**Mean nearest-neighbour distance and surface energy of films with (10-10) faces: calculated values**

For 10 films with (10-10) faces, the mean nearest-neighbour distance and surface energy were calculated with LAMMPS 22 Jul 2025 at the rigid-ion Morse level. The results are given in the table.

```json
[
  {"crystal": "MgO(10-10)", "crystal structure": "P6_3/mmc", "film": "12.2 Å", "mean nearest-neighbour distance (Å)": 2.0113, "surface energy (J/m²)": 1.1},
  {"crystal": "MgZn5O6(10-10)", "crystal structure": "P31m", "film": "9.9 Å", "mean nearest-neighbour distance (Å)": 1.9383, "surface energy (J/m²)": 1.3},
  {"crystal": "ZnO(10-10)", "crystal structure": "wurtzite", "film": "5.7 Å", "mean nearest-neighbour distance (Å)": 1.9057, "surface energy (J/m²)": 1.2},
  {"crystal": "Mn2NiO3(10-10)", "crystal structure": "P-3m1", "film": "8.0 Å", "mean nearest-neighbour distance (Å)": 2.0375, "surface energy (J/m²)": 2.5},
  {"crystal": "Mg5ZnO6(10-10)", "crystal structure": "P31m", "film": "14.9 Å", "mean nearest-neighbour distance (Å)": 1.9633, "surface energy (J/m²)": 1.3},
  {"crystal": "MgNi2O3(10-10)", "crystal structure": "P-3m1", "film": "7.7 Å", "mean nearest-neighbour distance (Å)": 1.9653, "surface energy (J/m²)": 2.9},
  {"crystal": "AlCuO2(10-10)", "crystal structure": "P6_3/mmc", "film": "7.4 Å", "mean nearest-neighbour distance (Å)": 1.8374, "surface energy (J/m²)": 1.2},
  {"crystal": "CaMgO2(10-10)", "crystal structure": "R-3m", "film": "3.7 Å", "mean nearest-neighbour distance (Å)": 2.1231, "surface energy (J/m²)": 1.5},
  {"crystal": "ScAl3O6(10-10)", "crystal structure": "P-3m1", "film": "10.9 Å", "mean nearest-neighbour distance (Å)": 1.8445, "surface energy (J/m²)": 1.9},
  {"crystal": "BaZnO2(10-10)", "crystal structure": "P3_121", "film": "17.0 Å", "mean nearest-neighbour distance (Å)": 2.1190, "surface energy (J/m²)": 1.1}
]
```

For Mg5ZnO6(10-10) and MgNi2O3(10-10), the mean nearest-neighbour distance is nearly identical (1.9633 Å and 1.9653 Å), but the surface energy differs markedly (1.3 J/m² and 2.9 J/m²). From the values obtained, no clear connection between the mean nearest-neighbour distance and the surface energy is found.